## Band gap, volume per atom, elastic constant C11 and Poisson's ratio of crystals of space group P-43m

Below you find the band gap, volume per atom, elastic constant C11 and Poisson's ratio of 10 crystals of space group P-43m. None of these values were measured. They were calculated with LDA in CP2K 2026.2.

| crystal | band gap (eV) | volume per atom (Å³) | C11 (GPa) | Poisson's ratio |
|---|---|---|---|---|
| B4P3N | 0.6 | 9.83 | 412.7 | 0.1332 |
| Si5C3 | 0.0 | 12.15 | 298.7 | 0.2012 |
| Ge5C3 | 0.0 | 13.71 | 262.0 | 0.1906 |
| Si7C | 0.0 | 16.75 | 193.4 | 0.2249 |
| Ga4P3N | 0.0 | 17.31 | 162.7 | 0.2578 |
| Sn5C3 | 0.0 | 19.07 | 151.9 | 0.2739 |
| Al4As3P | 1.4 | 21.71 | 118.1 | 0.2604 |
| Al4SbAs3 | 0.8 | 23.77 | 105.2 | 0.2589 |
| Ga4Sb3P | 0.0 | 25.59 | 97.5 | 0.2484 |
| Cd3HgTe4 | 0.3 | 33.64 | 57.6 | 0.3505 |

Which crystal has the highest Poisson's ratio? The answer is Cd3HgTe4, with 0.3505. The lowest Poisson's ratio is found for B4P3N, with 0.1332. Now compare the Poisson's ratio with the elastic constant C11. Crystals with a higher Poisson's ratio mostly have a lower elastic constant C11. This is a tendency, not a strict rule. Not every crystal follows this trend. Compare Sn5C3 with Ga4Sb3P. Sn5C3 has the higher Poisson's ratio of the two, 0.2739 against 0.2484. Yet its elastic constant C11 is higher, 151.9 GPa against 97.5 GPa. With LDA, calculated volumes are usually slightly below measured ones. This makes the densities slightly too high.